**Table of minimum direct gaps for crystals of space group P3m1 that contain oxygen**

In this exercise we work with 8 crystals of space group P3m1 that contain oxygen, whose minimum direct gaps were computed at the LAK level in VASP 6.6.1. These values were computed on structures relaxed beforehand with PBEsol. Mean atomic masses need no calculation of this kind, since they follow from the formula.

| crystal | mean atomic mass (u) | minimum direct gap (eV) |
|---|---|---|
| LaYO3 | 55.16 | 5.024 |
| La3YO6 | 60.16 | 4.517 |
| LaScO3 | 46.37 | 4.375 |
| La3ScO6 | 55.77 | 4.065 |
| AuSbO2 | 87.68 | 1.793 |
| AuBiO2 | 109.49 | 1.174 |
| Zn3CdO4 | 46.57 | 0.734 |
| ZnCdO2 | 52.45 | 0.598 |

For this set, knowing mean atomic mass tells us little about minimum direct gap. The minimum direct gap ranges from 0.598 eV for ZnCdO2 up to 5.024 eV for LaYO3.